For 14 crystals that contain scandium, the formation energy, band gap and effective hole mass were calculated with PBEsol using the unnamed code, and the results are collected below. The mean atomic mass needs no calculation, since the formula alone fixes it.

```
crystal               formation energy (eV/atom)  band gap (eV)  mean atomic mass (u)  hole mass (mₑ)
Sc2Ag2TeSe3 (Fmm2)                       −0.8351            1.2                  83.8             0.8
KMgScN2 (P-4m2)                          −0.8593            1.5                  27.3             1.6
ScGaCu2S4 (I-42m)                        −0.8970            1.0                  46.3             1.1
Lu2Sc2Ga2InN7 (Imm2)                     −1.0917            0.9                  56.6             0.4
Sc4InBN6 (P3m1)                          −1.0957            1.0                  32.5             0.6
Sc2SeS2 (I-4m2)                          −1.6448            0.4                  46.6             1.2
LaSc2S4Cl (P4/mmm)                       −1.9595            0.7                  49.1             0.6
ScTaPb2O6 (I4/m)                         −2.4250            2.3                  73.6             0.7
Sc3AlGa4O12 (P1)                         −2.6482            3.1                  31.6             4.3
ScTaO4 (Cmmm)                            −3.2134            2.6                  48.3             2.2
LaScAl2O6 (P4/nbm)                       −3.2488            2.8                  33.4             2.1
LaScO3 (P-6m2)                           −3.2513            1.5                  46.4             1.5
SrSc2HfO6 (Imm2)                         −3.4046            3.9                  45.2             1.2
LaSc3O6 (P3m1)                           −3.4101            3.3                  37.0             1.4
```

Of all the crystals listed, SrSc2HfO6 comes out with the largest band gap (3.9 eV), while Sc2SeS2 has the smallest (0.4 eV). The band gap mostly falls as the formation energy rises. Sc2Ag2TeSe3 does not fit this tendency. Its formation energy is higher than that of Sc2SeS2 (−0.8351 eV/atom against −1.6448 eV/atom), yet its band gap is larger (1.2 eV against 0.4 eV). The same break in the trend shows up for KMgScN2 and LaSc2S4Cl. Although KMgScN2 has the higher formation energy of the two (−0.8593 eV/atom versus −1.9595 eV/atom), its band gap (1.5 eV) is larger than that of LaSc2S4Cl (0.7 eV). Splitting the table helps here: 7 crystals contain oxygen, with a mean band gap of 2.8 eV, against 1.0 eV for the others.

As a rule, PBEsol gives band gaps that are somewhat smaller than the measured ones.